## Films with (001) faces: ionisation energy and minimum direct gap

Calculated values of ionisation energy and minimum direct gap for 10 films with (001) faces follow. Method: PBE. Program: VASP.

| crystal | crystal structure | film | ionisation energy (eV) | minimum direct gap (eV) |
|---|---|---|---|---|
| PdTe2(001) | Pa-3 | 6.7 Å | 4.87 | 0.4 |
| GeSnO4(001) | P2_1/c | 5.1 Å | 7.38 | 1.1 |
| TiO2(001) | rutile | 7.4 Å | 5.68 | 1.6 |
| PbS(001) | rock salt | 5.9 Å | 4.47 | 1.6 |
| AgCl(001) | rock salt | 11.2 Å | 5.62 | 2.2 |
| CaSe(001) | rock salt | 5.9 Å | 4.94 | 2.5 |
| CsGaS2(001) | C2/c | 16.6 Å | 5.23 | 2.7 |
| SrMgO2(001) | Pnma | 11.4 Å | 5.51 | 2.8 |
| TlCl(001) | rock salt | 9.8 Å | 5.60 | 2.9 |
| KI(001) | – | 11 Å, K at the surface | 5.70 | 3.9 |

Across these crystals, ionisation energy and minimum direct gap vary without a clear connection. GeSnO4(001) has the highest ionisation energy in the table (7.38 eV), PbS(001) the lowest ionisation energy (4.47 eV).